## The defect formation energy and maximum shift of a host atom of point defects in crystals that contain silicon

None of the values in this table are measured. The defect formation energy and maximum shift of a host atom of these 10 point defects in crystals that contain silicon come from PBE calculations carried out in GPAW.

```
crystal   crystal structure                                                defect  defect formation energy (eV)  max. shift of a host atom (Å)
Si5Ge                 P-3m1                     Cu interstitial, cell of 49 atoms                           1.6                          0.063
NbSiC2                  R3m                          Nb vacancy, cell of 27 atoms                           3.3                          0.108
Ru4Si3Ge                 R3                          Ge vacancy, cell of 31 atoms                           2.2                          0.135
ZrCuSiAs             P4/nmm                   Si-on-Cu antisite, cell of 32 atoms                           2.1                          0.139
Si2SnC3                P3m1            Sn vacancy (site 2 of 2), cell of 35 atoms                           4.7                          0.173
NbSi2C3                P3m1            Si vacancy (site 1 of 2), cell of 23 atoms                           5.4                          0.276
Si4SnC5                P3m1            Si vacancy (site 1 of 4), cell of 29 atoms                           6.8                          0.403
Si3Ge                  P3m1            Si vacancy (site 8 of 9), cell of 35 atoms                           3.5                          0.506
Si2Ge3Sn               Imm2  Ge vacancy (next to 2 Ge and 2 Sn), cell of 29 atoms                           1.5                          0.506
Si                      R-3                     Si interstitial, cell of 33 atoms                           2.6                          1.030
```

The defect formation energy runs from 1.5 eV for the Ge vacancy in Si2Ge3Sn up to 6.8 eV for the Si vacancy in Si4SnC5. In this table there is no clear relation between maximum shift of a host atom and defect formation energy. Among the crystals that contain carbon, of which there are 4, the defect formation energy averages 5.0 eV. The rest of the table averages 2.2 eV. Each defect is taken as neutral, and any atom added or removed is exchanged with the pure element.